Density and minimum direct gap for crystals of space group Pmc2_1

I calculated the density and minimum direct gap of 11 crystals of space group Pmc2_1 with LDA, using VASP, and put the results in the table below.

```
crystal,density (g/cm³),minimum direct gap (eV)
CsGe3P3,4.05,1.3
NaGe3P3,3.70,1.3
LaAgI4,5.64,2.0
KGe3P3,3.46,1.4
GaAlAs2,4.59,1.0
LiLaI4,5.06,2.2
GaAlP2,3.31,1.5
SiGeSn2N4,6.35,1.2
LiGe3P3,3.92,1.0
NaLaI4,5.04,2.3
GaAlN2,4.85,3.2
```

For these entries the density and the minimum direct gap look unrelated, at least without a clear trend one way or the other.